**Formation energy and mean nearest-neighbour distance of crystals of space group Cm**

This table gathers calculated formation energy and mean nearest-neighbour distance for 10 crystals of space group Cm. The calculations were done in VASP with r2SCAN.

| crystal | formation energy (eV/atom) | mean nearest-neighbour distance (Å) |
|---|---|---|
| Mg3Zn2CdTe6 | −0.80 | 2.72 |
| In2SbAs | −0.29 | 2.70 |
| Ta5VN3 | −1.02 | 2.10 |
| Mg2Cd6Se5S3 | −0.95 | 2.56 |
| Si11Sn | 0.15 | 2.36 |
| Pb6TeSe3S2 | −0.59 | 2.91 |
| Zn2Hg3Te4Se | −0.35 | 2.66 |
| Zr3Hf5S4 | −1.20 | 2.63 |
| Ga2AsP | −0.48 | 2.39 |
| SiGe9Sn2 | 0.06 | 2.47 |

We see no clear link between the mean nearest-neighbour distance and the formation energy among these crystals. Of the crystals in the table, Si11Sn has the highest formation energy, at 0.15 eV/atom, and Zr3Hf5S4 has the lowest formation energy, at −1.20 eV/atom.